The following table reports the elastic constant C13, density and elastic constant C33 of 9 crystals of space group P4/mmm. All values were computed at the MACE-MPA-0 level with MACE 0.3.16.

```
crystal	C13 (GPa)	density (g/cm³)	C33 (GPa)
Mg3Mn2Ni	55.36	4.134	74
SbBrO2	11.03	4.650	114
TiAlAg2	102.70	7.199	117
GeSnS2	27.53	4.667	149
Ba2TaInO6	76.81	7.410	215
Mg5ZnO6	100.38	4.017	253
V13Ni3	165.77	6.741	261
Ta3Ru5W2	184.83	15.072	300
NbCo2Ir	217.03	12.653	348
```

In general, a higher elastic constant C13 is accompanied by a higher elastic constant C33. An exception is TiAlAg2: its elastic constant C13 (102.70 GPa) is higher than that of Ba2TaInO6 (76.81 GPa), yet its elastic constant C33 (117 GPa) is lower than that of Ba2TaInO6 (215 GPa).